### Crystals of two elements: densities of states near the Fermi level

Using VASP with revTPSS, the densities of states near the Fermi level were calculated for 14 crystals of two elements, and the results are collected in the table below. Unlike the other columns, the mean atomic mass was not calculated in the runs but simply worked out from the formula.

```
crystal,structure,mean atomic mass (u),DOS within 0.2 eV of the Fermi level (states/eV per atom)
Au2Bi,cubic Laves,201,0.229
ZrTe,Pnma,109,0.380
YO,rock salt,52,0.389
PtGe,zinc blende,134,0.420
AlW,Cmmm,105,0.444
GeSn,C2/m,96,0.445
CdPb,WC type,160,0.451
CaSi,Cmcm,34,0.453
BeNi,CsCl type,34,0.474
WMo,CsCl type,140,0.529
VSi2,P6_222,36,0.571
FePd,CsCl type,81,1.226
LaCd,CsCl type,126,1.267
LaIr5,P6/mmm,183,1.277
```

Of the crystals in the table, LaIr5 has the highest density of states near the Fermi level, at 1.277 states/eV per atom, and Au2Bi has the lowest density of states near the Fermi level, at 0.229 states/eV per atom. The mean atomic mass and the density of states near the Fermi level do not seem to be related in any clear way for these crystals.